Calculated Poisson's ratio, mean nearest-neighbour distance and longitudinal speed of sound of crystals of three elements

The table below gives the Poisson's ratio, mean nearest-neighbour distance and longitudinal speed of sound of 9 crystals of three elements, all calculated with r2SCAN in VASP 6.6.1.

| crystal | structure | Poisson's ratio | mean nearest-neighbour distance (Å) | longitudinal speed of sound (km/s) |
|---|---|---|---|---|
| Hg4TeSe3 | P3m1 | 0.373 | 2.7026 | 2.860 |
| SnPb3Te4 | Cmmm | 0.235 | 3.2311 | 3.225 |
| Cd4Te3Se | P-4m2 | 0.349 | 2.7808 | 3.320 |
| Mg3HgTe4 | P-43m | 0.341 | 2.8021 | 3.443 |
| GaInAs2 | P4/mmm | 0.293 | 2.7911 | 4.365 |
| Al3GaSb4 | Amm2 | 0.251 | 2.6695 | 4.698 |
| MnNi6Sn | Fm-3m | 0.296 | 2.5676 | 5.686 |
| Si2GeSn | P-4m2 | 0.220 | 2.4738 | 5.760 |
| B4AsP3 | P-43m | 0.123 | 1.9817 | 10.286 |

On the whole, the longitudinal speed of sound is lower where the mean nearest-neighbour distance is larger. The tendency does not hold for Mg3HgTe4 and Hg4TeSe3. With a mean nearest-neighbour distance of 2.8021 Å, Mg3HgTe4 exceeds Hg4TeSe3 (2.7026 Å), while its longitudinal speed of sound of 3.443 km/s is higher than the 2.860 km/s of Hg4TeSe3.